## Calculated band gaps of crystals that contain antimony

The table lists the band gaps of 17 crystals that contain antimony, calculated with r2SCAN+D3(BJ) in the unnamed code. Structures come from an earlier relaxation with r2SCAN. Unlike the other columns, the mean atomic mass needs no calculation and follows from the formula.

```
crystal	mean atomic mass (u)	band gap (eV)
CuSbS2 (Pnma)	62.36	0.96
Na3SbS4 (I-43m)	39.87	2.43
Sc2NbSbO8 (Cm)	36.05	3.79
Sr2GaSbO6 (I4/m)	46.27	2.25
Ga3InSb2As2 (P3m1)	89.67	0.00
Ga3In3Sb2As2P2 (Pmn2_1)	84.08	0.23
Ga3In3Sb2As2P2 (Pmm2)	84.08	0.18
In5Sb2P3 (R3m)	91.05	0.00
Ga5Sb2P3 (R3m)	68.51	0.00
KNa2SbS4 (I-42m)	41.88	2.50
KSbO3 (R-3)	41.77	3.60
Al2GaInSbAs3 (P1)	73.13	0.81
K3SbS4 (I-43m)	45.91	2.66
Al2GaInSbAs3 (Cm)	73.13	0.97
AlGaIn2Sb4 (Cm)	101.67	0.38
Ga3SbAsP (Imm2)	72.80	0.68
Al5Sb2P3 (R3m)	47.14	0.48
```

Averaged over the 3 crystals that contain oxygen, the band gap is 3.21 eV. For the rest it is 0.88 eV. The mean atomic mass mostly runs against the band gap. A crystal whose band gap is larger usually has a lower mean atomic mass. An exception appears with Al2GaInSbAs3 (Cm), whose band gap of 0.97 eV exceeds that of Al5Sb2P3 (0.48 eV). Its mean atomic mass, 73.13 u, is nevertheless higher than that of Al5Sb2P3, 47.14 u.